**Band gap and ionisation energy for films that contain oxygen, as calculated**

We list below the band gap and ionisation energy of 18 films that contain oxygen. None of these numbers is measured: all come from PBE calculations run in Quantum ESPRESSO. The crystal structures used here had been relaxed beforehand with PBEsol.

<table>
<tr><th>crystal</th><th>crystal structure</th><th>film</th><th>band gap (eV)</th><th>ionisation energy (eV)</th></tr>
<tr><td>NbCoO4(100)</td><td>C2/m</td><td>11.5 Å</td><td>0.16</td><td>6.823</td></tr>
<tr><td>Ta2O5(010)</td><td>Cmmm</td><td>19.5 Å</td><td>1.00</td><td>5.579</td></tr>
<tr><td>MgZnO2(11-20)</td><td>R-3m</td><td>9.0 Å</td><td>1.18</td><td>4.808</td></tr>
<tr><td>Nb2O5(010)</td><td>Pmmn</td><td>12.9 Å</td><td>1.24</td><td>5.752</td></tr>
<tr><td>Bi2SO2(100)</td><td>I4/mmm</td><td>7.6 Å</td><td>1.70</td><td>4.912</td></tr>
<tr><td>HfGeO4(100)</td><td>Cmmm</td><td>6.5 Å</td><td>1.81</td><td>8.052</td></tr>
<tr><td>TiO2(101)</td><td>–</td><td>10 Å, O at the surface</td><td>2.15</td><td>6.712</td></tr>
<tr><td>SiGeO4(010)</td><td>Cmmm</td><td>12.3 Å</td><td>2.26</td><td>7.751</td></tr>
<tr><td>GeO2(001)</td><td>rutile</td><td>5.8 Å</td><td>2.33</td><td>8.159</td></tr>
<tr><td>ZrHfO4(100)</td><td>Pmmn</td><td>5.4 Å</td><td>2.53</td><td>4.631</td></tr>
<tr><td>ZrO2(100)</td><td>P4_2/nmc</td><td>5.4 Å</td><td>2.61</td><td>4.694</td></tr>
<tr><td>Y2O3(11-20)</td><td>P-3m1</td><td>7.3 Å</td><td>2.73</td><td>4.333</td></tr>
<tr><td>Ga2O3(0001)</td><td>R-3c</td><td>9.0 Å</td><td>2.94</td><td>6.887</td></tr>
<tr><td>MgO(11-20)</td><td>P6_3/mmc</td><td>5.2 Å</td><td>3.02</td><td>5.332</td></tr>
<tr><td>HfO2(100)</td><td>P4_2/nmc</td><td>8.9 Å</td><td>3.22</td><td>4.995</td></tr>
<tr><td>Ta2ZnO6(001)</td><td>C2</td><td>17.5 Å</td><td>3.91</td><td>6.001</td></tr>
<tr><td>YAlO3(11-20)</td><td>–</td><td>8 Å, O at the surface</td><td>4.03</td><td>6.440</td></tr>
<tr><td>BeO(10-10)</td><td>wurtzite</td><td>4.7 Å</td><td>5.43</td><td>6.844</td></tr>
</table>

In this table, the ionisation energy and the band gap show no clear relation to each other. Of all the crystals in the table, BeO(10-10) has the largest band gap, 5.43 eV, and NbCoO4(100) the smallest, 0.16 eV.